Below are calculated volume per atom and density for 12 crystals of three elements. Method: PET-OMAD-S, program: UPET. The mean atomic mass column isn't a calculated result. It follows directly from the formula.

| crystal | volume per atom (Å³) | density (g/cm³) | mean atomic mass (u) |
|---|---|---|---|
| Sn3PbSe4 (Pm-3m) | 26.85 | 6.8 | 109.9 |
| Ga6AgIr (P-6m2) | 17.02 | 8.8 | 89.8 |
| NbCrGe (P-62m) | 14.33 | 8.4 | 72.5 |
| Rb2Mg5Sn3 (I4/mmm) | 29.56 | 3.6 | 64.9 |
| CdGeN2 (R3m) | 13.41 | 6.6 | 53.3 |
| Rb2SeCl6 (Fm-3m) | 27.50 | 3.1 | 51.4 |
| NaTaO3 (cubic perovskite) | 12.29 | 6.8 | 50.4 |
| Zr3HfO8 (Pmmm) | 10.75 | 7.5 | 48.3 |
| TiNb2N3 (P4/mmm) | 10.16 | 7.5 | 45.9 |
| LiCo6P4 (P-6m2) | 10.82 | 6.8 | 44.0 |
| GaSiO3 (P-31m) | 11.51 | 4.2 | 29.2 |
| Si5GeN8 (I-4) | 9.89 | 3.9 | 23.2 |

The largest volume per atom belongs to Rb2Mg5Sn3 (29.56 Å³), the smallest to Si5GeN8 (9.89 Å³). Crystals with a larger volume per atom mostly have a higher mean atomic mass as well, though not in every case. Rb2SeCl6 and NbCrGe go against this. Rb2SeCl6 has the larger volume per atom of the two (27.50 Å³ against 14.33 Å³), yet its mean atomic mass is lower: 51.4 u against 72.5 u. Mean volume per atom: 11.15 Å³ for the 3 crystals that contain nitrogen, 17.85 Å³ for all others.